Mean nearest-neighbour distance and elastic constant C12 across crystals of space group P-3m1 that contain nitrogen

This table holds calculated values of the mean nearest-neighbour distance and elastic constant C12 for 10 crystals of space group P-3m1 that contain nitrogen. The calculations were done in VASP at the PBEsol level. We should keep in mind that the mean atomic mass comes from the formula alone, not from the calculations.

<table>
<tr><th>crystal</th><th>mean nearest-neighbour distance (Å)</th><th>C12 (GPa)</th><th>mean atomic mass (u)</th></tr>
<tr><td>HfTi2N3</td><td>2.14</td><td>142</td><td>52.7</td></tr>
<tr><td>Ti2TaC2N</td><td>2.15</td><td>152</td><td>52.5</td></tr>
<tr><td>Hf2TaC2N</td><td>2.25</td><td>143</td><td>96.0</td></tr>
<tr><td>Li2ZrN2</td><td>2.11</td><td>69</td><td>26.6</td></tr>
<tr><td>Li2HfN2</td><td>2.09</td><td>70</td><td>44.1</td></tr>
<tr><td>Zr2TaC2N</td><td>2.27</td><td>139</td><td>66.9</td></tr>
<tr><td>LuY2N3</td><td>2.39</td><td>86</td><td>65.8</td></tr>
<tr><td>Sc2InN3</td><td>2.25</td><td>113</td><td>41.1</td></tr>
<tr><td>Ga2InN3</td><td>2.16</td><td>140</td><td>49.4</td></tr>
<tr><td>ZrSi2N3</td><td>2.00</td><td>201</td><td>31.6</td></tr>
</table>

Among these crystals, ZrSi2N3 has the highest elastic constant C12, at 201 GPa, and Li2ZrN2 the lowest elastic constant C12, at 69 GPa. Knowing the elastic constant C12 of a crystal here tells us little about its mean atomic mass.